# Formation energy and minimum direct gap in crystals of space group Pm from calculations

For 11 crystals of space group Pm, the formation energy and minimum direct gap were calculated with PBEsol. The calculations were done in Quantum ESPRESSO 7.5. The table shows the results. Unlike the other values, the mean atomic mass is not a result of the calculations. It is taken from the formula.

| crystal | mean atomic mass (u) | formation energy (eV/atom) | minimum direct gap (eV) |
|---|---|---|---|
| Ba2Sc4ZrTiO12 | 39.28 | −3.286 | 2.57 |
| HfTi2Pb3O9 | 69.32 | −2.455 | 2.23 |
| Ti2SnPb3O9 | 65.34 | −2.062 | 2.23 |
| HfGeSn2O8 | 51.38 | −2.125 | 2.15 |
| TaVO5 | 44.56 | −2.554 | 1.37 |
| Zn4Se3S | 66.31 | −0.694 | 1.37 |
| Ge2SnN4 | 45.71 | −0.014 | 1.11 |
| AlGa4In3P8 | 56.13 | −0.332 | 0.81 |
| ZnAl2SnN4 | 36.76 | −0.715 | 0.79 |
| Ga5InAs3P3 | 65.09 | −0.317 | 0.60 |
| AlGa2InSb4 | 96.04 | −0.098 | 0.16 |

The formation energy and the minimum direct gap seem to move in opposite directions. There may be exceptions to this. One exception can be seen when Ti2SnPb3O9 is compared with TaVO5. Ti2SnPb3O9 has the higher formation energy, −2.062 eV/atom against −2.554 eV/atom. But its minimum direct gap is larger, 2.23 eV against 1.37 eV. Another case is Ge2SnN4 compared with ZnAl2SnN4. Here Ge2SnN4 has −0.014 eV/atom for the formation energy and ZnAl2SnN4 has −0.715 eV/atom. For the minimum direct gap, the value of Ge2SnN4 is 1.11 eV and that of ZnAl2SnN4 is 0.79 eV. This means that Ge2SnN4 has the higher formation energy but a larger minimum direct gap. Of the crystals in the table, 5 contain oxygen. Their mean minimum direct gap is 2.11 eV. The mean minimum direct gap of all others is 0.81 eV. The table spans values of the minimum direct gap from 0.16 eV to 2.57 eV. The top value is found for Ba2Sc4ZrTiO12. The bottom value is found for AlGa2InSb4.